**Computed formation energy, mean nearest-neighbour distance, band gap and Poisson's ratio across crystals that contain bismuth**

Calculations with PBEsol in Quantum ESPRESSO provided the formation energy, mean nearest-neighbour distance, band gap and Poisson's ratio of 7 crystals that contain bismuth, which are summarized in the table below.

```
crystal                formation energy (eV/atom)  mean nearest-neighbour distance (Å)  band gap (eV)  Poisson's ratio
Al3BiAs2 (Imm2)                             -0.22                               2.5012            0.5            0.269
TaRuBi (half-Heusler)                        0.02                               2.7013            0.5            0.350
NbRuBi (half-Heusler)                       -0.05                               2.7019            0.4            0.361
AlGaBiP (Pmm2)                              -0.09                               2.4913            0.0            0.282
La4BiSb3 (Pm-3m)                            -1.21                               3.2363            0.0            0.272
Sc4Bi3Sb (Pm-3m)                            -0.79                               2.9535            0.0            0.283
AlGaBiP (P3m1)                              -0.11                               2.4630            0.0            0.306
```

- At the upper end of the Poisson's ratio column stands NbRuBi with 0.361. At the lower end stands Al3BiAs2 with 0.269.
- The formation energy and the Poisson's ratio tend to rise together: a higher formation energy usually comes with a higher Poisson's ratio.
- Against this trend, Al3BiAs2 has a higher formation energy than La4BiSb3 (-0.22 eV/atom versus -1.21 eV/atom), and still the Poisson's ratio of Al3BiAs2 is lower: 0.269 against 0.272.